# Calculated density of states near the Fermi level, mean nearest-neighbour distance and work function for films that contain cobalt

The following values of density of states near the Fermi level, mean nearest-neighbour distance and work function were obtained by calculation for 11 films that contain cobalt. All calculations used r2SCAN as implemented in the unnamed code.

| crystal | crystal structure | film | DOS within 0.2 eV of the Fermi level (states/eV per atom) | mean nearest-neighbour distance (Å) | work function (eV) |
|---|---|---|---|---|---|
| TiCoMo(010) | Ima2 | 5.8 Å | 1.4 | 2.410 | 3.5 |
| CoRe2Mo(10-10) | – | 9 Å, Mo at the surface | 1.2 | 2.596 | 4.2 |
| FeCo8Ni3(10-10) | P-31m | 11.1 Å | 0.8 | 2.401 | 4.5 |
| CoCuGe2(100) | Pmn2_1 | 8.7 Å | 0.6 | 2.323 | 4.6 |
| CoSi2(110) | fluorite | 9.4 Å | 0.5 | 2.282 | 5.0 |
| CoCuSi2(010) | – | 11 Å, Cu at the surface | 0.5 | 2.285 | 4.0 |
| CoNiSi4(10-10) | R-3m | 6.5 Å | 0.5 | 2.273 | 4.9 |
| ZrCoBC(100) | P4/nmm | 10.1 Å | 0.4 | 1.828 | 4.4 |
| CoPtSi2(010) | – | 12 Å, Pt at the surface | 0.3 | 2.275 | 4.7 |
| Co2PdPtSi4(010) | – | 12 Å, Pd at the surface | 0.3 | 2.284 | 4.3 |
| Co3Ni5Pt2Si20(11-20) | – | 9 Å, Pt at the surface | 0.2 | 2.308 | 4.9 |

Among these crystals the mean nearest-neighbour distance is largest for CoRe2Mo(10-10) (2.596 Å) and smallest for ZrCoBC(100) (1.828 Å). In general, the density of states near the Fermi level is higher where the mean nearest-neighbour distance is larger. Compared with CoNiSi4(10-10), Co3Ni5Pt2Si20(11-20) has a larger mean nearest-neighbour distance, 2.308 Å against 2.273 Å. Its density of states near the Fermi level, however, is lower: 0.2 states/eV per atom against 0.5 states/eV per atom. Although TiCoMo(010) and FeCo8Ni3(10-10) are close in mean nearest-neighbour distance, at 2.410 Å and 2.401 Å, their density of states near the Fermi level is 1.4 states/eV per atom and 0.8 states/eV per atom respectively.